This table holds calculated band gaps for 11 crystals that contain oxygen. The calculations were done in Quantum ESPRESSO at the AM05 level. Before these calculations, all structures were relaxed with HSE06. Unlike the other columns, the mean atomic mass is taken from the formula, not from the calculations.

```json
[
  {"crystal": "MgNbVO6", "structure": "Cm", "band gap (eV)": 2.7, "mean atomic mass (u)": 29},
  {"crystal": "MgTaVO6", "structure": "Cm", "band gap (eV)": 2.6, "mean atomic mass (u)": 39},
  {"crystal": "MgVPO6", "structure": "Cm", "band gap (eV)": 2.2, "mean atomic mass (u)": 22},
  {"crystal": "MgVSbO6", "structure": "Cm", "band gap (eV)": 2.0, "mean atomic mass (u)": 33},
  {"crystal": "Sr2HfTiO6", "structure": "P4/mmm", "band gap (eV)": 1.9, "mean atomic mass (u)": 50},
  {"crystal": "Ba2HfTiO6", "structure": "P4/mmm", "band gap (eV)": 1.9, "mean atomic mass (u)": 60},
  {"crystal": "Ca2HfTiO6", "structure": "P4/mmm", "band gap (eV)": 1.8, "mean atomic mass (u)": 40},
  {"crystal": "GaAgO2", "structure": "R-3m", "band gap (eV)": 0.6, "mean atomic mass (u)": 52},
  {"crystal": "SrCaGe2O6", "structure": "P4/mmm", "band gap (eV)": 0.6, "mean atomic mass (u)": 37},
  {"crystal": "Ba2RuBiO6", "structure": "Fm-3m", "band gap (eV)": 0.3, "mean atomic mass (u)": 68},
  {"crystal": "RuPb2BiO6", "structure": "Fm-3m", "band gap (eV)": 0.0, "mean atomic mass (u)": 82}
]
```

The largest band gap in the table belongs to MgNbVO6, at 2.7 eV. The smallest belongs to RuPb2BiO6, at 0.0 eV. In most cases, the crystals with a higher mean atomic mass are those with a smaller band gap. The tendency does not hold for Sr2HfTiO6 and SrCaGe2O6. With 50 u against 37 u, Sr2HfTiO6 has the higher mean atomic mass, but with 1.9 eV against 0.6 eV, its band gap is larger. Another such case is MgTaVO6 compared with MgVSbO6. The mean atomic mass of MgTaVO6, 39 u, is higher than the 33 u found for MgVSbO6, yet the band gap of MgTaVO6 (2.6 eV) is larger than that of MgVSbO6 (2.0 eV). Averaged over the 4 crystals that contain vanadium, the band gap is 2.4 eV. The remaining crystals give a mean of 1.0 eV.